### Calculated volume per atom, electron mean free path at 300 K, electron–phonon coupling constant and product of resistivity and mean free path of crystals that contain nickel

This data set lists the volume per atom, electron mean free path at 300 K, electron–phonon coupling constant and product of resistivity and mean free path of 6 crystals that contain nickel. All values were calculated with r2SCAN in the unnamed code.

<table>
<tr><th>crystal</th><th>structure</th><th>volume per atom (Å³)</th><th>electron mean free path at 300 K (nm)</th><th>electron–phonon coupling λ</th><th>resistivity × mean free path (×10⁻¹⁶ Ω m²)</th></tr>
<tr><td>NiH</td><td>rock salt</td><td>6.2</td><td>15.1</td><td>0.234</td><td>7.0</td></tr>
<tr><td>InNiSn</td><td>half-Heusler</td><td>19.6</td><td>17.9</td><td>0.268</td><td>10.8</td></tr>
<tr><td>In2Ni2SnSb</td><td>P-4m2</td><td>19.9</td><td>10.4</td><td>0.363</td><td>14.9</td></tr>
<tr><td>Ni3AuSn2</td><td>P6/mmm</td><td>16.6</td><td>17.0</td><td>0.168</td><td>15.0</td></tr>
<tr><td>ZrNiSi4</td><td>R-3m</td><td>15.6</td><td>10.4</td><td>0.246</td><td>25.9</td></tr>
<tr><td>NiPtGe</td><td>P4/nmm</td><td>13.6</td><td>26.0</td><td>0.117</td><td>28.8</td></tr>
</table>

The values of volume per atom span from 6.2 Å³ (NiH) up to 19.9 Å³ (In2Ni2SnSb). Crystals with a larger electron–phonon coupling constant generally also have a larger volume per atom, although the pattern is not without exceptions. One counter-example is NiH, whose electron–phonon coupling constant of 0.234 is larger than the 0.168 of Ni3AuSn2. Even so, its volume per atom is smaller, at 6.2 Å³ compared with 16.6 Å³. Of the crystals in the table, 3 contain tin. Their mean volume per atom is 18.7 Å³, whereas the others average 11.8 Å³.